**Overview of crystals of three elements with calculated bulk modulus and cohesive energy**

The table lists the bulk modulus and cohesive energy of 6 crystals of three elements, calculated with PBE in the unnamed code. We take the mean atomic mass from the formula, not from the calculations.

```
crystal            mean atomic mass (u)  bulk modulus (GPa)  cohesive energy (eV/atom)
LiGeN (P6_3mc)                    31.19                  65                       3.83
HfSiO4 (I4_1/amd)                 45.10                 210                       7.05
ZnSnP2 (I-42d)                    61.51                  65                       3.02
InGaP2 (R3m)                      61.62                  66                       3.28
CdSiAs2 (I-42d)                   72.58                  59                       2.94
In3SbTe2 (Immm)                  120.24                  43                       2.63
```

- The bulk modulus ranges from 43 GPa for In3SbTe2 to 210 GPa for HfSiO4.
- Where the cohesive energy is higher, the bulk modulus is mostly higher too.
- LiGeN departs from this tendency: its cohesive energy is higher than that of InGaP2 (3.83 eV/atom against 3.28 eV/atom), yet its bulk modulus is lower (65 GPa against 66 GPa).